**A look at crystals of space group I4/mmm that contain nitrogen through their lattice parameter a and band gap**

The table below lists the lattice parameter a and band gap of 10 crystals of space group I4/mmm that contain nitrogen, all calculated with WC in SIESTA.

| crystal | a (Å) | band gap (eV) |
|---|---|---|
| Sc2AlN3 | 3.1022 | 0.2 |
| Sc2GaN3 | 3.1320 | 0.3 |
| Sc2InN3 | 3.2129 | 0.5 |
| YSc2N3 | 3.2793 | 0.0 |
| Sc2BN3 | 3.2851 | 0.0 |
| Y2GaN3 | 3.3857 | 0.6 |
| Li2CN2 | 3.7116 | 3.9 |
| Ti2N2O | 3.7653 | 0.6 |
| Hf2N2O | 3.9717 | 1.8 |
| Zr2N2O | 3.9990 | 1.5 |

Crystals with a larger band gap tend to have a larger lattice parameter a as well. One exception is Sc2GaN3. Its band gap of 0.3 eV is larger than the 0.0 eV of Sc2BN3, but its lattice parameter a, at 3.1320 Å, is smaller than that of Sc2BN3, at 3.2851 Å.

No crystal here exceeds Zr2N2O in lattice parameter a, which reaches 3.9990 Å, and none falls below Sc2AlN3, at 3.1022 Å. The 3 crystals that contain oxygen have a mean lattice parameter a of 3.9120 Å, while the rest average 3.3013 Å.

Band gaps from WC generally fall short of the measured ones.